For 8 crystals of space group P6_3mc, maximum zone-centre phonon frequency without LO shift and lattice parameter c were calculated with r2SCAN using GPAW 26.7.0. The results are given below.

| crystal | max. phonon at Γ, no LO shift (cm⁻¹) | c (Å) |
|---|---|---|
| ZnPbSe2 | 210.4 | 16.656 |
| HgTe | 134.2 | 15.220 |
| Hg2TeS | 254.1 | 14.526 |
| Hg2SeS | 254.2 | 14.060 |
| ZnCdSe2 | 233.0 | 13.746 |
| HgS | 282.5 | 13.734 |
| SiGe | 490.2 | 12.884 |
| GeC | 798.3 | 10.586 |

The highest maximum zone-centre phonon frequency without LO shift in the table belongs to GeC (798.3 cm⁻¹), the lowest to HgTe (134.2 cm⁻¹). Crystals with a higher maximum zone-centre phonon frequency without LO shift mostly have a smaller lattice parameter c. Compare ZnPbSe2 (maximum zone-centre phonon frequency without LO shift 210.4 cm⁻¹, lattice parameter c 16.656 Å) with HgTe (maximum zone-centre phonon frequency without LO shift 134.2 cm⁻¹, lattice parameter c 15.220 Å). Here the crystal with the higher maximum zone-centre phonon frequency without LO shift has the larger lattice parameter c. Averaged over the 4 crystals that contain mercury, the maximum zone-centre phonon frequency without LO shift is 231.2 cm⁻¹. Averaged over the rest, it is 433.0 cm⁻¹.